### A survey of electron affinity and mean nearest-neighbour distance in films with (001) faces

Here we compare 8 films with (001) faces in terms of their electron affinity and mean nearest-neighbour distance. The values were computed with r2SCAN, using VASP.

| crystal | crystal structure | film | electron affinity (eV) | mean nearest-neighbour distance (Å) |
|---|---|---|---|---|
| SrZrO3(001) | Pnma | 8.6 Å | 1.969 | 2.123 |
| SrWO4(001) | I4_1/a | 11.8 Å | 2.749 | 1.922 |
| ScAlN2(001) | – | 8 Å, Sc at the surface | 1.647 | 2.017 |
| TlCl(001) | rock salt | 15.8 Å | 2.671 | 3.095 |
| MgHf2O5(001) | Cmcm | 5.2 Å | 1.857 | 1.923 |
| PbS(001) | rock salt | 12.0 Å | 2.905 | 2.721 |
| MgTi2O5(001) | Cmcm | 5.0 Å | 3.043 | 1.815 |
| RuSe2(001) | Pa-3 | 9.0 Å | 4.240 | 2.407 |

No clear connection between the electron affinity and the mean nearest-neighbour distance emerges from these data. In this set, no crystal exceeds RuSe2(001) in electron affinity (4.240 eV), and none falls below ScAlN2(001) (1.647 eV).